Computed lattice parameter b, lattice parameter c, mean nearest-neighbour distance and Grüneisen parameter of crystals of space group P2_1/c

PET-OMAD-S calculations with UPET 0.3.1 were performed for 10 crystals of space group P2_1/c, and the resulting lattice parameter b, lattice parameter c, mean nearest-neighbour distance and Grüneisen parameter are given in the table.

\begin{tabular}{lrrrr}
\hline
crystal & b (Å) & c (Å) & mean nearest-neighbour distance (Å) & Grüneisen parameter at 300 K \\
\hline
RuAsS & 5.873 & 5.9349 & 2.33 & 1.30 \\
PdPtAs4 & 5.993 & 5.9923 & 2.45 & 1.57 \\
HfSe2 & 6.659 & 6.4978 & 2.66 & 0.42 \\
OsP4 & 4.665 & 7.1048 & 2.22 & 1.21 \\
RuP4 & 4.648 & 7.1056 & 2.22 & 1.17 \\
HfS2 & 6.322 & 6.2388 & 2.52 & 0.58 \\
FeAsS & 5.595 & 5.6824 & 2.23 & 1.30 \\
TiO2 & 4.855 & 5.0059 & 1.91 & 1.42 \\
OsAsS & 5.893 & 5.9701 & 2.34 & 1.28 \\
CdP4 & 5.096 & 7.5800 & 2.28 & 0.65 \\
\hline
\end{tabular}

In most cases, the Grüneisen parameter is smaller where the lattice parameter c is larger. One counterexample is found in PdPtAs4, whose lattice parameter c is larger than that of FeAsS (5.9923 Å against 5.6824 Å) while its Grüneisen parameter is larger (1.57 against 1.30). The largest Grüneisen parameter is found for PdPtAs4 (1.57), the smallest for HfSe2 (0.42).